# Calculated volume per atom and shear modulus for crystals that contain oxygen

This covers 10 crystals that contain oxygen. The volume per atom and shear modulus in the table were all obtained from PET-OMat-S calculations in UPET.

```
crystal    structure  volume per atom (Å³)  shear modulus (GPa)
SiO2        I4_1/amd                   8.8                  154
SiGeO4          Cmmm                   8.9                  141
TiO2        fluorite                   9.4                   73
Ti2CoNiO6         R3                  10.5                   74
TiZnNiO4        Imma                  10.9                   71
La2MnCoO6      Fm-3m                  11.9                   60
Zr3WO8            P1                  12.0                   89
HfNbO4          Cmmm                  12.6                   82
Zr4In2BO       P-3m1                  18.9                   41
ZrHfSn2O8         Pm                  19.1                   22
```

Broadly, the crystals with a higher shear modulus are the ones with a smaller volume per atom, though there are exceptions. It doesn't hold for Zr3WO8 and TiO2. With 89 GPa against 73 GPa, Zr3WO8 has the higher shear modulus of the two, yet its volume per atom (12.0 Å³) is larger than that of TiO2 (9.4 Å³). The 3 crystals that contain zirconium have a mean shear modulus of 51 GPa. The rest come to 94 GPa.

Whether each of these crystals can actually be made isn't something these calculations reveal, and some of them exist only on paper.